For this part of the report, 10 crystals that contain iron were calculated with PBE in VASP, and their net spin moment per atom and volume per atom are given in the table.

```
crystal       structure  net moment per atom (μB)  volume per atom (Å³)
FeNi             P4/nmm                      1.54                 11.28
TaIn6Fe6         P6/mmm                      1.02                 16.87
Fe4Te3Se           Fmm2                      0.96                 22.90
Fe3MoB3            Cmcm                      0.71                  9.24
CaFeP             P-6m2                      0.59                 18.40
Y5CdFe5            Cmcm                      0.00                 20.71
Sc3Fe4Si2Ge2       Immm                      0.00                 15.08
HfFeP              Pnma                      0.00                 13.62
BaFe2P4            Fddd                      0.00                 17.47
LaFeCu4Sn          Pnma                      0.00                 16.69
```

No clear relation between net spin moment per atom and volume per atom could be seen in this table.